This table holds calculated band gap on the k-point mesh and net spin moment per atom for 7 crystals that contain fluorine. The calculations used r2SCAN and were run in VASP 6.6.1. The crystal structures used here had been relaxed beforehand with PBE+U. Gaps under 0.1 eV are given as zero. Mean atomic masses are taken from the formulas and are not calculated results.

```
crystal,structure,mean atomic mass (u),gap on the k-point mesh (eV),net moment per atom (μB)
Cr2Hg2OF6,I4_1/amd,57.7,0.0,0.000
CoPbF4,I4/mcm,57.0,1.7,0.500
MnCoAg2F7,Imma,42.1,0.2,0.636
CsBeNiF6,Imma,35.0,0.9,0.000
MgCrCu2F7,Imma,30.6,0.6,0.272
LiCo2F7,C2/c,25.8,1.1,0.000
NaLiCrF5,P-1,22.1,2.5,0.375
```

There is no clear trend linking the net spin moment per atom to the band gap on the k-point mesh in these results.